### Table: defect formation energy, maximum shift of a host atom and outward shift of the neighbours for point defects in crystals that contain copper

Here we collect 14 point defects in crystals that contain copper and their defect formation energy, maximum shift of a host atom and outward shift of the neighbours. Every value was calculated with PBE, using VASP.

```
crystal	crystal structure	defect	defect formation energy (eV)	max. shift of a host atom (Å)	mean outward shift of neighbours (Å)
Cu3SbS4	I-42m	Cu vacancy (site 1 of 2), cell of 31 atoms	0.74	0.1	-0.03
AlCu	WC type	Cu vacancy, cell of 35 atoms	0.57	0.1	-0.02
SrCuSb	P6_3/mmc	Cu-on-Sb antisite, cell of 24 atoms	2.63	0.1	-0.08
TaCu3S4	P-43m	Cu-on-Ta antisite, cell of 32 atoms	4.82	0.1	-0.04
CuPt	P4/mmm	Pt vacancy (next to 4 Cu and 8 Pt), cell of 23 atoms	1.06	0.1	-0.05
Li2CuS2	P-4m2	Cu-on-Li antisite (site 1 of 2), −1.5% biaxial strain in the (001) plane, cell of 30 atoms	1.56	0.1	-0.10
CuS2	Pa-3	Cu vacancy, cell of 23 atoms	0.60	0.1	0.09
La3CuGeSe7	P6_3	Ge-on-Se antisite (site 2 of 3), cell of 24 atoms	3.67	0.1	-0.11
Al2CuRh	P4/mmm	Al vacancy, cell of 31 atoms	1.71	0.2	-0.05
CuAg7O4	R-3m	Ag vacancy (site 2 of 3), cell of 23 atoms	0.65	0.2	0.19
Sr2CuO3	Immm	Sr vacancy, cell of 29 atoms	5.67	0.2	0.18
Co2CuS4	spinel	Cu-on-S antisite, cell of 28 atoms	1.91	0.4	0.15
CuSi2P3	P3m1	P vacancy (next to 1 Cu and 3 Si), cell of 23 atoms	1.04	0.4	-0.19
LaCuSeO	P4/nmm	Se vacancy, cell of 31 atoms	2.46	0.9	-0.34
```

The outward shift of the neighbours ranges from -0.34 Å for the Se vacancy in LaCuSeO up to 0.19 Å for the Ag vacancy in CuAg7O4. Sorting by outward shift of the neighbours does not bring the defect formation energy into any recognisable order.